Crystals of space group P4/nmm: effective electron mass and band gap

I calculated the effective electron mass and band gap of 10 crystals of space group P4/nmm with rev-vdW-DF2. The program used was Quantum ESPRESSO. The results are collected in the table. The mean atomic mass is not a calculated result. It follows directly from the chemical formula.

| crystal | mean atomic mass (u) | electron mass (mₑ) | band gap (eV) |
|---|---|---|---|
| BiIO | 117 | 0.3 | 1.44 |
| BaSnO2 | 72 | 0.9 | 1.69 |
| CaSnCl4 | 50 | 0.6 | 2.81 |
| GeSnF4 | 45 | 1.2 | 2.86 |
| BaGeCl4 | 59 | 0.5 | 2.93 |
| CaPbCl4 | 65 | 0.6 | 3.05 |
| SrSnF4 | 47 | 0.7 | 3.53 |
| BaPbF4 | 70 | 0.6 | 4.15 |
| CaPbF4 | 54 | 0.7 | 4.17 |
| SrPbF4 | 62 | 0.6 | 4.19 |

Among these crystals, the band gap is largest for SrPbF4, with 4.19 eV. It is smallest for BiIO, with 1.44 eV. In this table, the mean atomic mass and the band gap are not clearly related. I split the table into two groups. The 5 crystals that contain fluorine have a mean band gap of 3.78 eV. For the rest, the mean is 2.38 eV.